**Crystals that contain gallium: calculated mean nearest-neighbour distance and minimum optical phonon frequency**

Here we present mean nearest-neighbour distance and minimum optical phonon frequency for 7 crystals that contain gallium, all calculated with revPBE+D3(BJ) in SIESTA.

| crystal | structure | mean nearest-neighbour distance (Å) | min. optical phonon at Γ (cm⁻¹) |
|---|---|---|---|
| GaInSb2 | R3m | 2.7097 | 33.74 |
| Ga2TeSe | R3m | 2.5326 | 49.08 |
| GaInAs2 | R3m | 2.5198 | 44.40 |
| Ga3SbAs2 | Imm2 | 2.4988 | 56.97 |
| Ga3SbAsP | Imm2 | 2.4668 | 56.69 |
| GaInP2 | R3m | 2.4107 | 58.41 |
| GaInN2 | R3m | 2.0125 | 96.10 |

As a general tendency, the minimum optical phonon frequency is lower in crystals whose mean nearest-neighbour distance is larger. For Ga2TeSe and GaInAs2 the pattern is reversed: Ga2TeSe leads in mean nearest-neighbour distance (2.5326 Å against 2.5198 Å), yet its minimum optical phonon frequency is higher (49.08 cm⁻¹ against 44.40 cm⁻¹). In this set, the minimum optical phonon frequency spans 33.74 cm⁻¹ (GaInSb2) to 96.10 cm⁻¹ (GaInN2).